## Poisson's ratio and density of crystals of space group Cm that contain antimony

Below you'll find Poisson's ratio and density of 10 crystals of space group Cm that contain antimony, as calculated with SevenNet-l3i5 in SevenNet.

```
crystal       Poisson's ratio  density (g/cm³)
AlGa4SbAs3P             0.286            4.690
InPtRuSb                0.408           11.257
Al7SbAs2P4              0.291            3.051
AlGa2InSbAs3            0.299            4.914
Ga7SbAs2P4              0.276            4.617
AlGa3In2Sb6             0.294            5.147
Ga2In2SbP3              0.269            4.721
In7SbAs2P4              0.278            4.965
AlIn4Sb5                0.347            5.166
AlGa2InSb4              0.292            5.075
```

Of all entries, InPtRuSb shows the highest Poisson's ratio, 0.408, and Ga2In2SbP3 the lowest, 0.269. By and large, the Poisson's ratio is higher for crystals whose density is higher. Ga2In2SbP3 goes against this: its density is higher than that of Al7SbAs2P4 (4.721 g/cm³ against 3.051 g/cm³), yet its Poisson's ratio is lower, 0.269 against 0.291. For the 5 entries that contain phosphorus, the mean Poisson's ratio comes to 0.280. The remaining crystals average 0.328. With only one element changing down its group, Al7SbAs2P4 0.291, Ga7SbAs2P4 0.276, In7SbAs2P4 0.278, the Poisson's ratio shows no single direction.